## Minimum direct gap and electron affinity across a set of films that contain oxygen

The table gives calculated values of the minimum direct gap and electron affinity for 10 films that contain oxygen. The calculations were done in the unnamed code with HSEsol. A separate method, PBE, was used to relax the crystal structures before these calculations were made.

| crystal | crystal structure | film | minimum direct gap (eV) | electron affinity (eV) |
|---|---|---|---|---|
| AlInCu2O4(11-20) | P-3m1 | 4.7 Å | 1.486 | 3.845 |
| MgZn2CdO4(110) | Amm2 | 7.7 Å | 1.947 | 4.287 |
| TiWO5(100) | Pmn2_1 | 9.5 Å | 2.865 | 5.260 |
| AlInO3(11-20) | R3m | 8.2 Å | 2.872 | 4.636 |
| Ta2O5(010) | Pmmn | 19.7 Å | 3.438 | 4.262 |
| TaVO5(100) | Pmn2_1 | 3.8 Å | 3.714 | 4.389 |
| MgTiO3(0001) | R-3 | 9.4 Å | 3.784 | 1.495 |
| HfTiO4(001) | P2/c | 7.7 Å | 3.879 | 3.248 |
| AgReO4(001) | I4_1/a | 14.5 Å | 3.941 | 4.800 |
| TiO2(110) | C2/m | 7.2 Å | 4.445 | 4.105 |

The largest minimum direct gap is found for TiO2(110) and the smallest for AlInCu2O4(11-20), with values of 4.445 eV and 1.486 eV. In this table, there is no clear relation between the electron affinity and the minimum direct gap. The mean minimum direct gap is 3.743 eV for the 4 crystals that contain titanium and 2.900 eV for the others.